# Calculated mean nearest-neighbour distance and band gap for films that contain bromine

This entry covers 12 films that contain bromine. Their mean nearest-neighbour distance and band gap come from PBEsol calculations run in GPAW 26.7.0.

```
crystal	crystal structure	film	mean nearest-neighbour distance (Å)	band gap (eV)
LiAlBr4(100)	Cmmm	16.8 Å	2.454	0.8
KAgBr2(10-10)	P-3m1	14.7 Å	2.901	2.0
CsBiBrF5(11-20)	–	8 Å, Br at the surface	2.220	1.9
CuAgBr2(11-20)	R3m	4.1 Å	2.406	1.4
CsBr(110)	CsCl type	18.0 Å	3.648	4.0
Tl3IBr2(11-20)	P-6m2	6.8 Å	3.121	2.1
CsPbBr3(010)	Pnma	6.8 Å	2.980	3.4
Cs3I2Br(100)	Cmmm	12.6 Å	3.752	3.4
Cs2RbBr3(001)	–	10 Å, Cs at the surface	3.422	4.3
Ba2BrCl3(001)	–	9 Å, Br at the surface	3.045	5.1
BaBr2(001)	Pnma	9.9 Å	3.182	4.6
CsAuBr3(100)	I4/mmm	7.6 Å	2.711	1.4
```

Of all the crystals listed, Ba2BrCl3(001) comes out with the largest band gap (5.1 eV), while LiAlBr4(100) has the smallest (0.8 eV). As a rule, the mean nearest-neighbour distance and the band gap go up together here, though not in every case. Cs3I2Br(100) and Ba2BrCl3(001) go against this: Cs3I2Br(100) has a mean nearest-neighbour distance of 3.752 Å and Ba2BrCl3(001) one of 3.045 Å, but the band gap is 3.4 eV for Cs3I2Br(100) and 5.1 eV for Ba2BrCl3(001), so that of Cs3I2Br(100) is smaller.